For 11 crystals that contain cadmium we calculated the maximum zone-centre phonon frequency without LO shift and volume per atom with PBE+D3 in SIESTA 5.4.2, and the results are gathered in the table below.

| crystal | max. phonon at Γ, no LO shift (cm⁻¹) | volume per atom (Å³) |
|---|---|---|
| CdSnO3 (R32) | 594 | 13.5 |
| MgZnCdO3 (P3m1) | 588 | 13.6 |
| Zn3CdF8 (Pm-3m) | 461 | 11.5 |
| Zn5CdSeS5 (P3m1) | 367 | 20.8 |
| Sr3CdF8 (Pm-3m) | 355 | 15.8 |
| Ba3CdF8 (Pm-3m) | 338 | 18.3 |
| ZnCd3S4 (P-43m) | 310 | 23.4 |
| CaCdCl4 (C2/m) | 253 | 26.3 |
| CdS (zinc blende) | 248 | 24.8 |
| Na6CdI8 (Fm-3m) | 216 | 34.2 |
| CaCd2Sb2 (P-3m1) | 171 | 28.1 |

The highest maximum zone-centre phonon frequency without LO shift in the table belongs to CdSnO3 (594 cm⁻¹), and the lowest to CaCd2Sb2 (171 cm⁻¹). As a rule of thumb for this table, a higher maximum zone-centre phonon frequency without LO shift goes along with a smaller volume per atom, though not in every case. The tendency does not hold for CdSnO3 and Zn3CdF8. Although the maximum zone-centre phonon frequency without LO shift of CdSnO3 is higher (594 cm⁻¹ against 461 cm⁻¹), its volume per atom is larger than that of Zn3CdF8 (13.5 Å³ against 11.5 Å³).